### Films that contain tin: band gap, ionisation energy and electron affinity

We run CP2K with LDA on 10 films that contain tin and report their calculated band gap, ionisation energy and electron affinity in the table. The crystal structures stem from an earlier PBE relaxation.

```json
[
  {"crystal": "Si2Ge3Sn(100)", "crystal structure": "I-4m2", "film": "8.2 Å, H-capped", "band gap (eV)": 0.91, "ionisation energy (eV)": 4.255, "electron affinity (eV)": 3.34},
  {"crystal": "Si3GeSn2(11-20)", "crystal structure": "P3m1", "film": "8.4 Å, H-capped", "band gap (eV)": 1.09, "ionisation energy (eV)": 4.540, "electron affinity (eV)": 3.45},
  {"crystal": "Ge3SnPb2(100)", "crystal structure": "I-4m2", "film": "4.5 Å", "band gap (eV)": 0.41, "ionisation energy (eV)": 4.590, "electron affinity (eV)": 4.18},
  {"crystal": "SiSn(11-20)", "crystal structure": "P3m1", "film": "8.5 Å, H-capped", "band gap (eV)": 0.93, "ionisation energy (eV)": 4.595, "electron affinity (eV)": 3.67},
  {"crystal": "Sn2TeSe(11-20)", "crystal structure": "R-3m", "film": "8.8 Å", "band gap (eV)": 0.66, "ionisation energy (eV)": 4.896, "electron affinity (eV)": 4.24},
  {"crystal": "SnPb4Se5(11-20)", "crystal structure": "R-3m", "film": "4.4 Å", "band gap (eV)": 1.26, "ionisation energy (eV)": 4.974, "electron affinity (eV)": 3.71},
  {"crystal": "CdSnTe3(11-20)", "crystal structure": "R3m", "film": "8.7 Å", "band gap (eV)": 0.68, "ionisation energy (eV)": 5.000, "electron affinity (eV)": 4.32},
  {"crystal": "Cs2SnI6(111)", "crystal structure": "Fm-3m", "film": "13.9 Å", "band gap (eV)": 0.26, "ionisation energy (eV)": 5.918, "electron affinity (eV)": 5.66},
  {"crystal": "Cs2SnCl6(111)", "crystal structure": "Fm-3m", "film": "18.6 Å", "band gap (eV)": 2.49, "ionisation energy (eV)": 6.970, "electron affinity (eV)": 4.48},
  {"crystal": "GeSnO4(100)", "crystal structure": "P-42_1m", "film": "9.3 Å", "band gap (eV)": 1.21, "ionisation energy (eV)": 8.220, "electron affinity (eV)": 7.01}
]
```

Where the electron affinity is larger, the ionisation energy is usually higher too. An exception is Ge3SnPb2(100), whose electron affinity of 4.18 eV is larger than that of SiSn(11-20) (3.67 eV), while its ionisation energy, 4.590 eV, is lower than that of SiSn(11-20), 4.595 eV. At 7.01 eV, the electron affinity of GeSnO4(100) exceeds that of every other crystal here, and at 3.34 eV, the electron affinity of Si2Ge3Sn(100) falls below all the rest.